**Calculated maximum zone-centre phonon frequency without LO shift, minimum optical phonon frequency and formation energy for crystals of space group Pmm2**

Listed here are 15 crystals of space group Pmm2 and their maximum zone-centre phonon frequency without LO shift, minimum optical phonon frequency and formation energy, each value calculated by MACE 0.3.16 with MACE-MPA-0.

```
crystal      max. phonon at Γ, no LO shift (cm⁻¹)  min. optical phonon at Γ (cm⁻¹)  formation energy (eV/atom)
Zr2HfSnO8                                  647.20                           −87.41                     −3.0717
LaScO3                                     543.58                           107.23                     −3.3911
Al4As3P                                    390.37                            91.20                     −0.5195
Zr3HfTi4Si8                                373.29                           −49.04                     −0.5279
TiAl4Co2Mo                                 360.49                            74.91                     −0.2518
SiGe7                                      345.77                            80.53                      0.0036
Pd8SiGe3                                   310.23                           −79.65                     −0.4480
Co6NiPt                                    279.64                            88.66                     −0.0082
Co11Rh                                     279.49                            72.75                      0.0203
Co5Rh                                      269.45                            71.12                      0.0291
Nb2WMo                                     259.56                            83.53                     −0.0640
Co11Ru                                     249.40                            75.33                      0.0465
TaZn2SbAs4                                 221.17                            40.53                     −0.0015
Rh5Re3                                     218.04                            80.06                     −0.0990
Co2AgIr                                    209.14                            83.50                      0.3587
```

- The highest formation energy belongs to Co2AgIr (0.3587 eV/atom), the lowest formation energy to LaScO3 (−3.3911 eV/atom).
- Formation energy tends to be lower where maximum zone-centre phonon frequency without LO shift is higher.
- One exception: the maximum zone-centre phonon frequency without LO shift of Co11Rh is higher than that of Rh5Re3, 279.49 cm⁻¹ against 218.04 cm⁻¹, yet its formation energy, 0.0203 eV/atom, is higher than −0.0990 eV/atom.

Where the table lists a negative frequency, the mode is imaginary, and the structure is not stable in this form. Some of these crystals exist only on paper, and calculations of this kind do not show which ones can be made.